Calculated distance to the site's neighbours and substitution energy for point defects in crystals that contain hafnium

The distance to the site's neighbours and substitution energy of 7 point defects in crystals that contain hafnium were calculated with MACE-MPA-0, using MACE, and are collected in the table.

| crystal | crystal structure | defect | mean distance to neighbours (Å) | substitution energy (eV) |
|---|---|---|---|---|
| Hf2SnC | P6_3/mmc | B-doped, cell of 32 atoms | 2.3298 | 1.07 |
| HfCo2Sn | Heusler | Pd-doped, cell of 32 atoms | 2.7518 | -0.19 |
| MgHfSi2O7 | C2 | Au-doped, cell of 44 atoms | 2.4985 | 6.75 |
| HfPdSi | Pnma | Ge-doped, cell of 24 atoms | 2.7036 | 0.39 |
| ZrHfN2 | P-6m2 | Mo-doped, cell of 36 atoms | 2.2755 | 3.04 |
| HfSiO4 | F-43m | B-doped, cell of 24 atoms | 1.4788 | 3.60 |
| HfTaNb2N4 | P3m1 | O-doped, cell of 32 atoms | 2.2725 | -1.04 |

With 6.75 eV, Au-doped MgHfSi2O7 shows the highest substitution energy of the crystals listed, whereas O-doped HfTaNb2N4 shows the lowest substitution energy, -1.04 eV. The distance to the site's neighbours shows no systematic dependence on the substitution energy among these crystals. Averaged over the 3 crystals that contain silicon, the substitution energy is 3.58 eV. For the remaining crystals, the mean is 0.72 eV. All defects are taken as neutral. Their energies are given for atoms exchanged with the pure elements.